Calculated density and volume per atom of crystals of three elements

The table lists the density and volume per atom of 13 crystals of three elements. All values were calculated with PBE in VASP.

| crystal | structure | density (g/cm³) | volume per atom (Å³) |
|---|---|---|---|
| LiGaF4 | R-3m | 4.006 | 10.55 |
| CaTi2O4 | Cmcm | 4.334 | 10.94 |
| MoSi2C3 | P3m1 | 4.624 | 11.26 |
| BeCdO2 | P3m1 | 5.560 | 11.46 |
| Ti3C2F | P-4m2 | 4.414 | 11.70 |
| Co2NiSi6 | Cmmm | 4.926 | 12.92 |
| WMoO6 | P2_1 | 5.417 | 14.40 |
| CuAuSn2 | P3m1 | 9.633 | 21.46 |
| KSi3P3 | Pnma | 2.139 | 23.99 |
| YGaTl | P-62m | 8.277 | 24.28 |
| Cd4SeS3 | Cm | 4.803 | 27.00 |
| MgZnTe2 | Pmn2_1 | 4.477 | 31.98 |
| Ba2CuTe3 | P-6 | 4.027 | 49.55 |

No clear link between the density and the volume per atom appears in this table. Density is the mean atomic mass divided by the volume per atom. With mass in u and volume in Å³, multiply by 1.6605 to get g/cm³. Ti3C2F and MgZnTe2 have nearly the same density, 4.414 g/cm³ and 4.477 g/cm³. Their volume per atom differs clearly, with 11.70 Å³ against 31.98 Å³. The density ranges from 2.139 g/cm³ for KSi3P3 to 9.633 g/cm³ for CuAuSn2.